Crystals with the rock-salt structure: density of states near the Fermi level, mean nearest-neighbour distance and Fermi velocity

We now look at 6 crystals with the rock-salt structure. Their density of states near the Fermi level, mean nearest-neighbour distance and Fermi velocity, as given below, come from PBE+D2 calculations carried out in Quantum ESPRESSO.

\begin{tabular}{lrrr}
\hline
crystal & DOS within 0.2 eV of the Fermi level (states/eV per atom) & mean nearest-neighbour distance (Å) & mean Fermi velocity (×10⁵ m/s) \\
\hline
FeS & 1.5 & 2.4080 & 3.06 \\
MnS & 0.6 & 2.4990 & 5.76 \\
MoN & 0.8 & 2.1612 & 6.04 \\
NiS & 0.7 & 2.3446 & 6.88 \\
TiN & 0.4 & 2.1201 & 7.09 \\
ZrN & 0.3 & 2.2954 & 10.09 \\
\hline
\end{tabular}

Crystals with a larger mean nearest-neighbour distance mostly have a lower Fermi velocity, although this is a tendency rather than a strict rule. An exception appears with MnS and FeS. The Fermi velocity of MnS is higher (5.76 ×10⁵ m/s, against 3.06 ×10⁵ m/s for FeS), even though MnS has the larger mean nearest-neighbour distance (2.4990 Å, against 2.4080 Å).